# Calculated mean nearest-neighbour distance and density for crystals that contain indium

Below you'll find the mean nearest-neighbour distance and density of 10 crystals that contain indium. Everything was calculated in the chgnet package at the CHGNet 0.3.0 level. The mean atomic mass follows directly from the chemical formula, so no calculation was needed for it.

```
crystal            mean nearest-neighbour distance (Å)  mean atomic mass (u)  density (g/cm³)
Al3InP4 (P-43m)                                  2.407                  40.0             3.03
In2CuGeO6 (P-6m2)                                1.963                  46.2             6.34
GaInO3 (R3c)                                     1.997                  46.5             6.75
GaInO3 (Cm)                                      1.978                  46.5             6.13
In2CdO4 (spinel)                                 2.218                  58.0             6.65
GaInP2 (Pmn2_1)                                  2.422                  61.6             4.44
MgIn (WC type)                                   3.134                  69.6             4.82
GaInCu2Se4 (I-4)                                 2.467                  78.4             5.44
GaInAs2 (R-3m)                                   2.771                  83.6             6.27
GdInPt4 (F-43m)                                  2.868                 175.4            15.47
```

Of all the crystals listed, MgIn comes out with the largest mean nearest-neighbour distance, 3.134 Å, while In2CuGeO6 has the smallest, 1.963 Å. Roughly speaking, crystals with a larger mean nearest-neighbour distance tend to have a higher mean atomic mass too. Al3InP4 and GaInO3 (Cm) don't follow the trend. The mean nearest-neighbour distance of Al3InP4 is 2.407 Å, that of GaInO3 (Cm) 1.978 Å, yet Al3InP4 has the lower mean atomic mass: 40.0 u against 46.5 u.